**Films with (010) faces: maximum atomic spin moment and work function**

The table below lists the maximum atomic spin moment and work function of 13 films with (010) faces. All values were calculated with PBEsol in Quantum ESPRESSO.

| crystal | crystal structure | film | max. spin moment of an atom (μB) | work function (eV) |
|---|---|---|---|---|
| NbFeO4(010) | Cmmm | 10.1 Å | 3.7 | 6.15 |
| CsCrCl3(010) | C2/m | 14.2 Å | 3.3 | 3.64 |
| CrF2(010) | P2_1/c | 9.3 Å | 3.1 | 4.29 |
| FeCo(010) | Cmmm | 6.0 Å | 2.8 | 5.06 |
| Fe4Ni(010) | Fmmm | 7.8 Å | 2.7 | 4.95 |
| Fe3Co2(010) | Fmmm | 5.9 Å | 2.7 | 5.04 |
| CoNi2Pt2(010) | Imm2 | 3.6 Å | 2.1 | 5.08 |
| MnW(010) | Cmmm | 8.6 Å | 1.9 | 4.89 |
| FeNiB2(010) | Amm2 | 5.7 Å | 1.8 | 4.82 |
| Fe3B10P2(010) | – | 8 Å, P at the surface | 0.8 | 5.23 |
| AlCo3B2(010) | – | 11 Å, Al at the surface | 0.5 | 3.13 |
| CoNi2Si3(010) | – | 10 Å, Co at the surface | 0.3 | 5.01 |
| Co3B2C(010) | – | 11 Å, C at the surface | 0.1 | 4.52 |

Of all the crystals in the table, NbFeO4(010) has the largest maximum atomic spin moment, 3.7 μB, and Co3B2C(010) has the smallest, 0.1 μB. The work function does not follow the maximum atomic spin moment in any clear way for these crystals.